Computed effective electron mass and band gap for crystals that contain calcium

The table lists the calculated effective electron mass and band gap of 12 crystals that contain calcium, obtained with LDA in VASP 6.6.1. The structures had been relaxed with PBE before these calculations.

| crystal | structure | electron mass (mₑ) | band gap (eV) |
|---|---|---|---|
| BaCaZr2O6 | Amm2 | 0.755 | 3.26 |
| CaHfAl2O6 | R32 | 0.692 | 3.69 |
| CaClF | P4/nmm | 0.679 | 5.43 |
| CaZr2SnO6 | Pmm2 | 0.647 | 2.82 |
| Ba2CaTi3O9 | P4/mmm | 0.564 | 1.65 |
| SrCaZr2O6 | P4/mmm | 0.499 | 3.18 |
| CaLi2Si2O6 | R-3 | 0.494 | 3.05 |
| Ba2SrCaZr4O12 | I4/mmm | 0.491 | 3.09 |
| Ba3CaBr8 | Pm-3m | 0.437 | 3.56 |
| BaCaYBiO6 | F-43m | 0.372 | 2.08 |
| Ca2TiPbO6 | P4/mmm | 0.209 | 0.45 |
| SrCaSn2O6 | P4/mmm | 0.194 | 1.12 |

A larger band gap mostly goes with a larger effective electron mass. One exception is Ba3CaBr8, whose band gap (3.56 eV) is larger than that of CaZr2SnO6 (2.82 eV) while its effective electron mass (0.437 mₑ) is smaller than that of CaZr2SnO6 (0.647 mₑ). Among these crystals, CaClF has the largest band gap, at 5.43 eV, and Ca2TiPbO6 the smallest band gap, at 0.45 eV.

Band gaps from LDA typically fall below measured values. These results say nothing about whether each crystal can be made, and some of them have only been proposed on paper.